For 10 films that contain silicon, band gap, ionisation energy and electron affinity were calculated with PBE+D3(BJ) using GPAW 26.7.0. The results are tabulated below. Structural relaxation preceded these calculations and was done with PBEsol.

| crystal | crystal structure | film | band gap (eV) | ionisation energy (eV) | electron affinity (eV) |
|---|---|---|---|---|---|
| SnGeSiC(11-20) | P3m1 | 7.4 Å | 0.3 | 4.5 | 4.19 |
| SiGe2Pb(11-20) | R3m | 4.2 Å | 0.4 | 4.6 | 4.24 |
| SiGe2Sn(11-20) | R3m | 4.1 Å, H-capped | 2.0 | 4.9 | 2.88 |
| MgSiN2(110) | I-42d | 9.8 Å | 2.7 | 5.3 | 2.65 |
| Si2GeN4(010) | P2_1/m | 4.4 Å | 0.7 | 5.9 | 5.17 |
| ZnSiN2(010) | Pna2_1 | 9.4 Å | 2.5 | 6.1 | 3.52 |
| MgSiO3(100) | C2/m | 20.7 Å | 3.4 | 6.5 | 3.16 |
| SiGeO4(010) | Cmmm | 6.1 Å | 2.6 | 7.9 | 5.38 |
| SiO2(001) | P4_12_12 | 8.8 Å | 3.7 | 8.0 | 4.35 |
| SiCO4(110) | C222_1 | 4.4 Å | 6.6 | 8.2 | 1.65 |

Of the crystals listed, SiCO4(110) has the largest band gap (6.6 eV) and SnGeSiC(11-20) the smallest band gap (0.3 eV). A higher ionisation energy generally goes with a larger band gap in this set.

One exception is ZnSiN2(010) compared with MgSiN2(110): its ionisation energy is higher (6.1 eV against 5.3 eV), but its band gap is smaller (2.5 eV against 2.7 eV). Separating the 4 crystals that contain oxygen gives a mean band gap of 4.1 eV for them and 1.4 eV for the rest.